Here the net spin moment per atom, work function and density of states near the Fermi level of 9 films with (0001) faces are shown. Each value was calculated in SIESTA, with PBE as the method. The structures were not relaxed in these calculations. They had already been relaxed with PBEsol.

```
crystal,crystal structure,film,net moment per atom (μB),work function (eV),DOS within 0.2 eV of the Fermi level (states/eV per atom)
VAlO3(0001),R-3,9.1 Å,0.40,3.1,0.73
Fe2O3(0001),R-3c,6.6 Å,0.93,3.9,0.78
Co2Pd(0001),–,"12 Å, Pd at the surface",1.19,5.0,0.87
MnFe2(0001),P-3m1,4.8 Å,1.50,3.9,0.98
Co3W(0001),P6_3/mmc,6.1 Å,0.41,4.8,0.98
Mn3Sn(0001),P6_3/mmc,8.5 Å,1.68,4.2,1.01
Co(0001),P6_3/mmc,9.9 Å,1.69,4.9,1.03
Co2Ru(0001),–,"12 Å, Ru at the surface",0.94,5.1,1.13
FeCo2(0001),P-3m1,12.1 Å,1.95,4.8,1.20
```

- Of all crystals in the table, FeCo2(0001) has the largest net spin moment per atom, 1.95 μB, while VAlO3(0001) has the smallest net spin moment per atom, 0.40 μB.
- A higher density of states near the Fermi level mostly goes with a larger net spin moment per atom in this table, but not in every case.
- Not all crystals follow the trend, as Co2Ru(0001) and MnFe2(0001) show. The density of states near the Fermi level is higher for Co2Ru(0001) (1.13 states/eV per atom versus 0.98 states/eV per atom), but the net spin moment per atom of Co2Ru(0001), 0.94 μB, is smaller than that of MnFe2(0001), 1.50 μB.